The table holds 11 crystals with the rock-salt structure. It lists their density of states near the Fermi level, density and lattice parameter a. VASP 6.6.1 was used to compute these with LAK.

```
crystal,DOS within 0.2 eV of the Fermi level (states/eV per atom),density (g/cm³),a (Å)
VH,0.76,5.55,3.962
TiC,0.12,4.79,4.363
TaN,0.41,14.81,4.438
NbN,0.49,8.04,4.454
GdN,0.02,8.97,5.024
AlAs,0.35,4.59,5.282
ZrP,0.46,5.35,5.333
GaAs,0.55,6.08,5.406
ScSb,0.15,5.24,5.958
BiSe,0.84,7.75,6.272
YSb,0.11,5.62,6.289
```

Knowing the density of states near the Fermi level does not help to predict the lattice parameter a for these crystals. Of all crystals here, YSb has the largest lattice parameter a. Its value is 6.289 Å. The smallest lattice parameter a is that of VH, at 3.962 Å. Split the table by whether the crystals contain nitrogen. The 3 that do have a mean lattice parameter a of 4.639 Å. The rest have 5.358 Å.